Below are 10 point defects in crystals that contain selenium. Their change in volume per atom and distance to the site's neighbours were calculated with PBEsol. The program was VASP 6.6.1.

```
crystal	crystal structure	defect	change in volume (%)	mean distance to neighbours (Å)
Zr2As3Se	P4mm	S-doped, cell of 24 atoms	-0.810	2.7696
Zn2SeS	R3m	14.3% P	-0.003	2.2909
MgSc2Se4	I4_1/amd	P-doped, cell of 28 atoms	-0.678	2.5641
Zn3CdSeS3	Pm	Bi-doped, +1% biaxial strain in the (001) plane, cell of 32 atoms	1.493	2.6517
Sb2TeSeS	P-1	P-doped, cell of 30 atoms	-1.955	2.6271
Zn3Hg3SeS5	P3m1	B-doped, cell of 36 atoms	-1.501	1.9912
Zn5HgTe4Se2	P3m1	Bi-doped, cell of 36 atoms	1.368	2.7402
NiSe2	Pa-3	S-doped, cell of 24 atoms	-0.998	2.3563
Se	P3_221	3.7% Sb, +1.6% biaxial strain in the (0001) plane	0.424	2.6710
Mg3Zn3Se5O	R3	In-doped, cell of 24 atoms	2.261	2.3480
```

The distance to the site's neighbours does not tell us much about the change in volume per atom here. S-doped Zr2As3Se has the largest distance to the site's neighbours, with 2.7696 Å. B-doped Zn3Hg3SeS5 has the smallest, with 1.9912 Å.